### Overview of the calculated distance to the site's neighbours and change in volume per atom of mercury-doped crystals

Calculations with PBEsol in VASP were carried out for 11 mercury-doped crystals. The resulting distance to the site's neighbours and change in volume per atom are summarized in the table.

| crystal | crystal structure | defect | mean distance to neighbours (Å) | change in volume (%) |
|---|---|---|---|---|
| In2CuTe4 | I-4 | Hg-doped, cell of 35 atoms | 2.80 | -0.61 |
| InBi | zinc blende | Hg-doped, cell of 32 atoms | 2.87 | -0.39 |
| GaIn2N3 | P3m1 | Hg-doped, cell of 24 atoms | 2.24 | 0.44 |
| AlIn5N6 | Cm | Hg-doped, cell of 36 atoms | 2.28 | 0.45 |
| GaAlAs2 | P3m1 | Hg-doped, cell of 36 atoms | 2.60 | 0.96 |
| AlIn2SbAs2 | P3m1 | Hg-doped, cell of 24 atoms | 2.72 | 1.02 |
| GaAlP2 | P-4m2 | Hg-doped, cell of 32 atoms | 2.50 | 1.15 |
| Al2PN | P3m1 | Hg-doped, −0.5% biaxial strain in the (0001) plane, cell of 36 atoms | 2.43 | 1.56 |
| Al2GaP2N | P3m1 | Hg-doped, cell of 24 atoms | 2.44 | 1.88 |
| Al2Ru | Fddd | Hg-doped, cell of 24 atoms | 2.72 | 2.08 |
| CdCu2GeSe4 | I-42m | Hg-doped, cell of 32 atoms | 2.64 | 3.13 |

The change in volume per atom is largest for Hg-doped CdCu2GeSe4 (3.13 %) and smallest for Hg-doped In2CuTe4 (-0.61 %). The distance to the site's neighbours and the change in volume per atom do not appear to be related in any systematic way here. A mean change in volume per atom of 0.18 % is obtained for the 5 crystals that contain indium, and one of 1.79 % for the rest.